### The bulk modulus, mean nearest-neighbour distance and Young's modulus of crystals that contain carbon, calculated

For 13 crystals that contain carbon, the table shows bulk modulus, mean nearest-neighbour distance and Young's modulus. These are results of SevenNet-l3i5 calculations run in SevenNet 0.13.0. The mean atomic mass comes from the formula, not from the calculations.

```
crystal,mean atomic mass (u),bulk modulus (GPa),mean nearest-neighbour distance (Å),Young's modulus (GPa)
Si3Pb4C (P3m1),115.63,47,2.506,32.77
Zr6As5C (C2/m),77.83,108,2.511,117.11
TaNb2CO2 (Cm),68.46,197,2.187,256.79
Nb2WCN2 (P-6m2),68.28,256,2.185,196.76
Zr2TaC2N (P-3m1),66.90,253,2.290,336.71
Zr3HfC4 (Pm-3m),62.53,229,2.353,380.29
Ta2NbV2C5 (Immm),61.67,300,2.181,399.73
HfTi2CN2 (P-3m1),52.37,231,2.178,354.79
BaCNClO (P2_1/m),42.96,30,1.930,35.39
MgInHC (P4/mmm),38.04,70,2.154,83.35
Si6SnC (P-42m),37.40,92,2.142,95.74
Si6SnC5 (P31m),28.94,114,1.852,171.94
SiCO4 (F-43m),17.35,200,1.407,192.42
```

A higher mean atomic mass tends to go with a larger mean nearest-neighbour distance, though not in every case. TaNb2CO2 goes against this. Its mean atomic mass is higher than that of Zr3HfC4 (68.46 u against 62.53 u), yet its mean nearest-neighbour distance is smaller (2.187 Å against 2.353 Å). The smallest mean nearest-neighbour distance is that of SiCO4, 1.407 Å. The largest is that of Zr6As5C, 2.511 Å.